## Density of states near the Fermi level and work function of films with (11-20) faces

The density of states near the Fermi level and work function of 7 films with (11-20) faces were calculated with vdW-DF in SIESTA, and the results are collected in the following table. We start from structures that had already been relaxed with PBE.

| crystal | crystal structure | film | DOS within 0.2 eV of the Fermi level (states/eV per atom) | work function (eV) |
|---|---|---|---|---|
| NbN(11-20) | WC type | 10.4 Å | 0.474 | 3.74 |
| Ti2CN(11-20) | R-3m | 4.5 Å | 0.440 | 3.59 |
| ZrHfCN(11-20) | R3m | 9.8 Å | 0.389 | 2.93 |
| Al2CuAg(11-20) | R3m | 7.2 Å | 0.315 | 4.13 |
| Co2NiSiGe(11-20) | P-6m2 | 7.6 Å | 1.086 | 4.59 |
| MoSiC2(11-20) | P3m1 | 9.4 Å | 0.405 | 4.54 |
| ZrAl(11-20) | WC type | 9.2 Å | 0.797 | 2.76 |

Sorting the crystals by work function leaves the density of states near the Fermi level scattered, so within this table the two are not clearly related. Although the work function of Co2NiSiGe(11-20) (4.59 eV) is close to that of MoSiC2(11-20) (4.54 eV), the two crystals differ clearly in density of states near the Fermi level, with 1.086 states/eV per atom and 0.405 states/eV per atom.